# Computed densities of states near the Fermi level of selected crystals of space group P2_1/m

For 10 crystals of space group P2_1/m, the densities of states near the Fermi level were calculated with LDA using SIESTA, and the results are given below. All structures used here had first been relaxed with PBE. The column for mean atomic mass follows from the formula of each crystal and does not depend on the calculations.

| crystal | DOS within 0.2 eV of the Fermi level (states/eV per atom) | mean atomic mass (u) |
|---|---|---|
| CoPtSi2 | 0.214 | 77.55 |
| PdPtSi2 | 0.251 | 89.42 |
| NbW | 0.649 | 138.37 |
| PtIrSi2 | 0.139 | 110.87 |
| Zr2SiGe | 0.262 | 70.79 |
| HfTiSi2 | 0.285 | 70.63 |
| Pt2SiGe | 0.265 | 122.72 |
| NiPtGe2 | 0.383 | 99.76 |
| TiPdSi2 | 0.361 | 52.61 |
| AuPtSi2 | 0.308 | 112.06 |

The highest density of states near the Fermi level belongs to NbW, at 0.649 states/eV per atom, while PtIrSi2 has the lowest, at 0.139 states/eV per atom. Comparing the mean atomic mass with the density of states near the Fermi level across the table reveals no clear pattern. Grouping the crystals shows that the 6 which contain platinum reach a mean density of states near the Fermi level of 0.260 states/eV per atom, against 0.389 states/eV per atom for the others.